Below are the band gap, mean nearest-neighbour distance and effective hole mass for 11 crystals that contain sulfur. I obtained every value from PBEsol calculations run in VASP.

```
crystal	structure	band gap (eV)	mean nearest-neighbour distance (Å)	hole mass (mₑ)
YScB2S6	R-3	1.62	1.98	0.6
Li2AlInS4	I-4	2.89	2.33	0.7
Zn3SeS2	P31m	1.73	2.34	0.4
Al2SeS	Pmn2_1	1.67	2.37	0.8
ZnCd3Se3S	Cm	0.58	2.51	0.2
Cd6SeS5	Cm	0.92	2.53	0.3
Cd6Te3Se2S	Pm	0.37	2.65	0.1
Na3CaYS4	P-43m	2.98	2.68	1.4
ScSbTe2S	Pm	0.83	2.71	0.6
Hg2Pb6Se5S3	Pm	0.72	2.74	0.3
Ca5SeS4	C2/m	2.02	2.82	0.5
```

Na3CaYS4 comes out with the largest band gap in the table, 2.98 eV, while the smallest band gap, 0.37 eV, belongs to Cd6Te3Se2S. I see a general tendency for a larger band gap to go with a larger effective hole mass.

The trend fails for Zn3SeS2 and ScSbTe2S. Zn3SeS2 leads in band gap, 1.73 eV to 0.83 eV, and yet its effective hole mass of 0.4 mₑ is smaller than the 0.6 mₑ of ScSbTe2S. I split the table: the mean band gap is 0.62 eV for the 3 crystals that contain cadmium and 1.81 eV for the remaining ones.